Point defects in crystals that contain tungsten compared by substitution energy, change in volume per atom and distance to the site's neighbours

This entry covers 12 point defects in crystals that contain tungsten. Their substitution energy, change in volume per atom and distance to the site's neighbours come from SevenNet-0 calculations run in SevenNet 0.13.0.

```
crystal     crystal structure                      defect  substitution energy (eV)  change in volume (%)  mean distance to neighbours (Å)
CrW2MoN4                P-3m1   V-doped, cell of 32 atoms                     -1.07                -0.930                           2.2206
Al5CuWMo               P4/mmm  Co-doped, cell of 32 atoms                     -0.17                -0.455                           2.6989
NbCuWMo                 F-43m  Fe-doped, cell of 32 atoms                     -0.15                 0.039                           2.6975
WSiGe                    I4mm  Cu-doped, cell of 27 atoms                      0.74                 0.215                           2.7135
Ti9WGe6                  Amm2  Al-doped, cell of 32 atoms                      0.98                 0.296                           2.7537
W                         bcc  Pb-doped, cell of 54 atoms                      2.59                 0.663                           2.8373
Hf4WC5                   R-3m  Zr-doped, cell of 30 atoms                      0.17                 0.717                           2.3395
WSiC2                  P6_3mc  Nb-doped, cell of 32 atoms                     -1.15                 0.809                           2.1356
WMoSi2Ge2                Cmmm  Sb-doped, cell of 36 atoms                      1.09                 1.228                           2.7593
W2MoN3                   P3m1  In-doped, cell of 48 atoms                      1.45                 1.296                           2.1628
TiNbAl12W2             I4/mmm  Hg-doped, cell of 32 atoms                      0.99                 1.457                           2.8830
TaWN2                    Pmm2  Sb-doped, cell of 32 atoms                      3.72                 2.355                           2.5381
```

Crystals with a higher substitution energy mostly have a larger change in volume per atom as well. Cu-doped WSiGe does not fit this tendency. Its substitution energy is higher than that of Nb-doped WSiC2 (0.74 eV against -1.15 eV), yet its change in volume per atom is smaller (0.215 % against 0.809 %). Of all the crystals listed, Sb-doped TaWN2 comes out with the highest substitution energy (3.72 eV), while Nb-doped WSiC2 has the lowest (-1.15 eV). The defects are neutral, and their energies are for atoms exchanged with the pure elements.